**Maximum gap near the Fermi level and maximum atomic spin moment across point defects in crystals that contain hafnium**

What we had here were 12 point defects in crystals that contain hafnium, and for each of them we calculated the maximum gap near the Fermi level and maximum atomic spin moment with PBEsol, using CP2K.

| crystal | crystal structure | defect | max. gap near the Fermi level (eV) | max. spin moment of an atom (μB) |
|---|---|---|---|---|
| SrHfTiPbO6 | I-4 | V-doped, cell of 40 atoms | 1.66 | 0.962 |
| Hf5GeN8 | Pm | 6.25% C | 1.08 | 0.921 |
| HfWO5 | Pmc2_1 | 10% P | 0.68 | 0.920 |
| HfTi3O8 | Cm | 12.5% N | 0.61 | 0.843 |
| Zr3HfO8 | Amm2 | 12.5% N | 1.59 | 0.830 |
| Hf3Si3N8 | R3 | In-doped, cell of 28 atoms | 1.59 | 0.525 |
| Li2HfMoO6 | R3 | F interstitial, cell of 41 atoms | 1.02 | 0.472 |
| ZrHf3O8 | Amm2 | La-doped, cell of 24 atoms | 3.89 | 0.452 |
| HfO2 | P2_1/c | 12.5% F | 3.52 | 0.447 |
| Hf2SiGeO8 | I-4 | F interstitial, cell of 25 atoms | 3.70 | 0.397 |
| HfGeO4 | I4_1/a | Al-doped, cell of 24 atoms | 4.18 | 0.129 |
| Ba2HfTiO6 | Fm-3m | Ba vacancy, cell of 39 atoms | 2.57 | 0.001 |

The largest maximum atomic spin moment in the table belonged to V-doped SrHfTiPbO6 (0.962 μB), and the smallest maximum atomic spin moment belonged to the Ba vacancy in Ba2HfTiO6 (0.001 μB). Crystals whose maximum gap near the Fermi level was larger usually had a maximum atomic spin moment that was smaller, with some exceptions. Take V-doped SrHfTiPbO6 and the F interstitial in Li2HfMoO6. V-doped SrHfTiPbO6 had a larger maximum gap near the Fermi level (1.66 eV vs. 1.02 eV) but a larger maximum atomic spin moment (0.962 μB vs. 0.472 μB), which went against the trend. La-doped ZrHf3O8 and the Ba vacancy in Ba2HfTiO6 broke the pattern too: La-doped ZrHf3O8 had the larger maximum gap near the Fermi level, 3.89 eV against 2.57 eV, yet its maximum atomic spin moment was larger, 0.452 μB against 0.001 μB.